# Computed elastic constant C33 and maximum zone-centre phonon frequency without LO shift, crystals that contain carbon

UPET was used with PET-MAD-S 1.6 to calculate the elastic constant C33 and maximum zone-centre phonon frequency without LO shift of the 20 crystals that contain carbon tabulated below. Please bear in mind that some of these crystals exist only on paper, and calculations like these do not show which can be made.

| crystal | C33 (GPa) | max. phonon at Γ, no LO shift (cm⁻¹) |
|---|---|---|
| TaV2CN2 (P3m1) | 759.8 | 723.0 |
| Nb2W2CN3 (P3m1) | 576.7 | 690.2 |
| HfWCN (P4/mmm) | 506.5 | 573.5 |
| Ta3NbC2 (P3m1) | 432.2 | 611.3 |
| ZrV3C4 (R-3m) | 429.2 | 752.3 |
| Nb4Ru2CN (P-3m1) | 404.8 | 591.0 |
| HfTa2NbC4 (R3m) | 385.3 | 655.3 |
| HfNb4C2N3 (R3m) | 376.5 | 621.3 |
| ZrTa4C5 (R-3m) | 371.6 | 639.1 |
| Zr5CN4 (R-3m) | 362.8 | 554.4 |
| Hf6CN5 (P-3m1) | 361.5 | 595.2 |
| TaNb6C7 (R-3m) | 327.5 | 580.7 |
| MoSiC2 (P-4m2) | 260.3 | 672.0 |
| Si2Sn3C3 (P3m1) | 255.7 | 642.5 |
| Si9C (R3m) | 228.5 | 755.1 |
| Ti4ZnGeC2 (P-6m2) | 227.4 | 638.0 |
| Si2Ge2SnC (P3m1) | 190.0 | 741.9 |
| GePb6C5 (R3) | 149.3 | 479.4 |
| LuYAl4C4 (P4/m) | 106.4 | 1066.0 |
| KIn2TlC2 (P-6m2) | 63.8 | 505.3 |

The values of maximum zone-centre phonon frequency without LO shift span from 479.4 cm⁻¹ (GePb6C5) up to 1066.0 cm⁻¹ (LuYAl4C4). There is no discernible trend connecting elastic constant C33 with maximum zone-centre phonon frequency without LO shift in this set.